# A table of mean nearest-neighbour distance, ionisation energy and surface energy for films with (11-20) faces

For 9 films with (11-20) faces, the mean nearest-neighbour distance, ionisation energy and surface energy were calculated with PBE in the unnamed plane-wave code, and the table gathers the results.

\begin{tabular}{lrrrrr}
\hline
crystal & crystal structure & film & mean nearest-neighbour distance (Å) & ionisation energy (eV) & surface energy (J/m²) \\
\hline
InTlP2(11-20) & R3m & 10.7 Å & 2.580 & 5.051 & 0.5 \\
MgCdSe2(11-20) & R3m & 8.6 Å & 2.571 & 6.012 & 0.3 \\
Al3GaInAs5(11-20) & R3m & 8.2 Å & 2.480 & 5.181 & 0.6 \\
Ga2SbP(11-20) & R3m & 6.2 Å & 2.451 & 4.912 & 0.5 \\
Be3CdTe2S2(11-20) & R3m & 9.8 Å & 2.249 & 5.323 & 0.2 \\
ScInN2(11-20) & R-3m & 14.8 Å & 2.211 & 4.215 & 1.9 \\
Al2TeC(11-20) & R3m & 10.8 Å & 2.111 & 4.596 & 0.3 \\
K2PtC2(11-20) & P-3m1 & 5.2 Å & 2.020 & 1.346 & 0.3 \\
TiSiC2(11-20) & P3m1 & 8.0 Å & 1.904 & 4.116 & 1.9 \\
\hline
\end{tabular}

Crystals with a larger mean nearest-neighbour distance tend to have a higher ionisation energy as well. One pair that goes against it is InTlP2(11-20) and Be3CdTe2S2(11-20). Although InTlP2(11-20) has the larger mean nearest-neighbour distance, 2.580 Å compared with 2.249 Å, its ionisation energy of 5.051 eV is lower than the 5.323 eV of Be3CdTe2S2(11-20). At the top stands InTlP2(11-20), whose mean nearest-neighbour distance of 2.580 Å is the largest in the table. At the other end lies TiSiC2(11-20), at 1.904 Å.